Table of mean nearest-neighbour distance and density for crystals that contain boron

SevenNet calculations with SevenNet-l3i5 supplied the mean nearest-neighbour distance and density of the 9 crystals that contain boron tabulated below. Only the formula is needed for the mean atomic mass, which is therefore not a result of the calculations.

```
crystal         mean nearest-neighbour distance (Å)  density (g/cm³)  mean atomic mass (u)
TaReB4 (P-6m2)                                1.946           12.017                  68.4
BaZnBO3F (P-6)                                1.794            4.679                  40.1
Cr8B3C (P422)                                 2.150            6.826                  38.4
FeCoB2 (I-4m2)                                1.963            7.122                  34.1
Al2GaBP4 (Cm)                                 2.155            2.976                  32.3
CrB2 (P6/mmm)                                 1.901            5.315                  24.5
MnCrB8 (P2/m)                                 1.788            4.374                  19.3
AlBN2 (P-4m2)                                 1.703            3.334                  16.5
MgB2 (P6/mmm)                                 2.017            2.643                  15.3
```

TaReB4 shows the highest density in the table (12.017 g/cm³), while MgB2 shows the lowest (2.643 g/cm³). Crystals with a higher density tend to have a higher mean atomic mass as well. Against the trend, FeCoB2 combines a higher density than BaZnBO3F (7.122 g/cm³ versus 4.679 g/cm³) with a lower mean atomic mass (34.1 u versus 40.1 u). The lower density of BaZnBO3F compared with FeCoB2, despite its heavier atoms, comes from the volume per atom, which is 14.22 Å³ for BaZnBO3F and 7.95 Å³ for FeCoB2. Since density is the mean atomic mass divided by this volume, the volume difference decides the result.